Density and volume per atom for a set of crystals that contain phosphorus

For 9 crystals that contain phosphorus, the table gives the density and volume per atom. These are calculated values, obtained with PET-OMat-S in UPET. The mean atomic mass in the table is taken from the formula, not from the calculations.

```json
[
  {"crystal": "Zr2Co2SbP", "structure": "R3m", "density (g/cm³)": 7.32, "volume per atom (Å³)": 17.137, "mean atomic mass (u)": 75.5},
  {"crystal": "CoP", "structure": "WC type", "density (g/cm³)": 6.17, "volume per atom (Å³)": 12.091, "mean atomic mass (u)": 45.0},
  {"crystal": "Cd3P2", "structure": "Ia-3", "density (g/cm³)": 5.43, "volume per atom (Å³)": 24.432, "mean atomic mass (u)": 79.8},
  {"crystal": "TlCuSn2P4", "structure": "I-4", "density (g/cm³)": 5.33, "volume per atom (Å³)": 24.509, "mean atomic mass (u)": 78.7},
  {"crystal": "Ag3P", "structure": "R-3m", "density (g/cm³)": 5.31, "volume per atom (Å³)": 27.709, "mean atomic mass (u)": 88.6},
  {"crystal": "SiPbP2", "structure": "I-42d", "density (g/cm³)": 5.31, "volume per atom (Å³)": 23.247, "mean atomic mass (u)": 74.3},
  {"crystal": "In2AsP", "structure": "Pmc2_1", "density (g/cm³)": 4.97, "volume per atom (Å³)": 28.022, "mean atomic mass (u)": 83.9},
  {"crystal": "Ga8AsP7", "structure": "F-43m", "density (g/cm³)": 4.16, "volume per atom (Å³)": 21.215, "mean atomic mass (u)": 53.1},
  {"crystal": "Al2Ga2As3P", "structure": "Cm", "density (g/cm³)": 4.07, "volume per atom (Å³)": 22.935, "mean atomic mass (u)": 56.1}
]
```

Of all entries, In2AsP has the largest volume per atom (28.022 Å³) and CoP has the smallest volume per atom (12.091 Å³). By and large, the volume per atom and the mean atomic mass rise together here: where the volume per atom is larger, the mean atomic mass is usually higher too. A case that breaks the pattern is Al2Ga2As3P. Its volume per atom of 22.935 Å³ is larger than the 17.137 Å³ of Zr2Co2SbP, and yet its mean atomic mass, at 56.1 u, is lower than the 75.5 u of Zr2Co2SbP.